### Computed band gap, mean nearest-neighbour distance and formation energy for crystals that contain scandium

For 9 crystals that contain scandium, I calculated the band gap, mean nearest-neighbour distance and formation energy with PBE+D3(BJ) as implemented in GPAW. The results are collected in the following table.

```
crystal             band gap (eV)  mean nearest-neighbour distance (Å)  formation energy (eV/atom)
Sc2Bi2Te3Se3 (Cm)           0.379                                2.798                     -0.7492
ScSe (rock salt)            0.000                                2.696                     -1.6945
ScCuBi2Se5 (P3m1)           0.000                                2.689                     -0.6450
Sc2TeSeS (R3m)              0.915                                2.633                     -1.6037
ScSe (zinc blende)          0.000                                2.583                     -1.2547
ScNbSe2S2 (C2/m)            0.000                                2.517                     -1.2211
ScAuSeS (P3m1)              0.000                                2.489                     -0.9264
ScCuCl2F2 (P4mm)            0.000                                2.246                     -2.1951
ScB7P8 (P-6m2)              0.152                                1.905                      0.2695
```

I obtain the largest mean nearest-neighbour distance for Sc2Bi2Te3Se3, with 2.798 Å, and the smallest for ScB7P8, with 1.905 Å. The mean nearest-neighbour distance and the band gap do not appear to be related in any clear way here.